The table lists the density of states near the Fermi level, degree of spin polarisation near the Fermi level and maximum atomic spin moment of 7 crystals of space group I4/mmm, all calculated with r2SCAN in the unnamed code. Structural relaxation preceded these calculations and was done with PBE.

| crystal | DOS within 0.2 eV of the Fermi level (states/eV per atom) | degree of spin polarisation (%) | max. spin moment of an atom (μB) |
|---|---|---|---|
| La2NiS4 | 0.59 | 48 | 0.89 |
| Ni2Pt | 1.20 | 70 | 0.90 |
| TiAl2Ni | 0.64 | 48 | 1.20 |
| Co2Cu | 0.76 | 62 | 1.89 |
| PrPd2Sb2 | 1.00 | 66 | 2.33 |
| PrNi2Sb2 | 1.35 | 67 | 2.38 |
| SmHfSi | 1.68 | 74 | 5.67 |

The density of states near the Fermi level ranges from 0.59 states/eV per atom for La2NiS4 to 1.68 states/eV per atom for SmHfSi. Sorting the table by density of states near the Fermi level shows the degree of spin polarisation near the Fermi level increasing for the most part. A departure from this is found for PrNi2Sb2 and Ni2Pt. Although the density of states near the Fermi level of PrNi2Sb2 is higher (1.35 states/eV per atom versus 1.20 states/eV per atom), its degree of spin polarisation near the Fermi level is lower (67 % versus 70 %).